### Crystals of three elements: birefringence, Poisson's ratio and bulk modulus

A table of 7 crystals of three elements is given below, with the birefringence, Poisson's ratio and bulk modulus of each. These quantities were computed with PBEsol, and VASP 6.6.1 was used for the calculations.

```
crystal      structure  birefringence, extraordinary less ordinary index  Poisson's ratio  bulk modulus (GPa)
Ba3PbTe4         Pm-3m                                             0.000             0.28               34.05
K5ICl4            R-3m                                            -0.015             0.27               16.99
CsLaS2            R-3m                                            -0.190             0.27               40.61
Rb3As5O9          P31m                                            -0.202             0.37               14.51
Ca3AsBr3         Pm-3m                                             0.000             0.23               37.83
KICl2             R-3m                                             0.526             0.36               11.28
RbKTe     half-Heusler                                             0.000             0.31               13.43
```

For Rb3As5O9, the Poisson's ratio is highest in the table, at 0.37. For Ca3AsBr3, it is lowest, at 0.23. In general, the bulk modulus tends to be lower where the Poisson's ratio is higher. This is a tendency, not a strict rule. Not all crystals follow the trend, as Ba3PbTe4 and K5ICl4 show. The Poisson's ratio is higher for Ba3PbTe4 (0.28 versus 0.27), but the bulk modulus of Ba3PbTe4, 34.05 GPa, is higher than that of K5ICl4, 16.99 GPa.